### Crystals that contain arsenic: minimum direct gaps

This table holds calculated minimum direct gaps for 7 crystals that contain arsenic. The calculations used PBEsol as implemented in Elk. Geometries come from an earlier relaxation with LDA. Mean atomic mass is taken from the formula, not from the calculations.

```
crystal      structure  mean atomic mass (u)  minimum direct gap (eV)
In3AsP2           P3m1                 80.22                      0.3
Al2InAs3         I-4m2                 65.59                      1.1
Al2SbAs            R3m                 62.66                      0.5
GaAlAs2          P-4m2                 61.64                      1.2
AlAs          wurtzite                 50.95                      1.8
LiZnAs    half-Heusler                 49.08                      0.8
NaLi2As        Heusler                 27.95                      1.9
```

In most cases, the mean atomic mass is lower where the minimum direct gap is larger. One case against the trend: for GaAlAs2 the minimum direct gap is 1.2 eV and the mean atomic mass is 61.64 u, for LiZnAs the minimum direct gap is 0.8 eV and the mean atomic mass is 49.08 u. The larger minimum direct gap here comes with the higher mean atomic mass. Range of the minimum direct gap: from 0.3 eV for In3AsP2 to 1.9 eV for NaLi2As.